## Calculated densities of states near the Fermi level for crystals of four elements

Table of densities of states near the Fermi level for 9 crystals of four elements. The calculations were done in GPAW 26.7.0 with MS2. Before these calculations, all structures had been relaxed with PBE+D3(BJ). Mean atomic mass comes straight from the formula, not from the calculations.

```
crystal     structure  DOS within 0.2 eV of the Fermi level (states/eV per atom)  mean atomic mass (u)
ScTaTe2S2        P3m1                                                       0.65                    91
TaPtSe2S2        C2/m                                                       0.58                   100
TaWSe2S2         C2/m                                                       0.49                    98
NbBi2SbBr2      P-6m2                                                       0.48                   132
NbWSe2S2         P3m1                                                       0.45                    83
NbBi2SbF2       P-6m2                                                       0.43                   112
ReMoTe2S2       P-6m2                                                       0.43                   100
Cd2SbPTe6          Cm                                                       0.35                   114
NbW2SeS5           Cm                                                       0.35                    78
```

If we group the 3 crystals that contain tantalum on their own, their density of states near the Fermi level averages 0.57 states/eV per atom. The others average 0.41 states/eV per atom. We see no clear connection between mean atomic mass and density of states near the Fermi level for these crystals.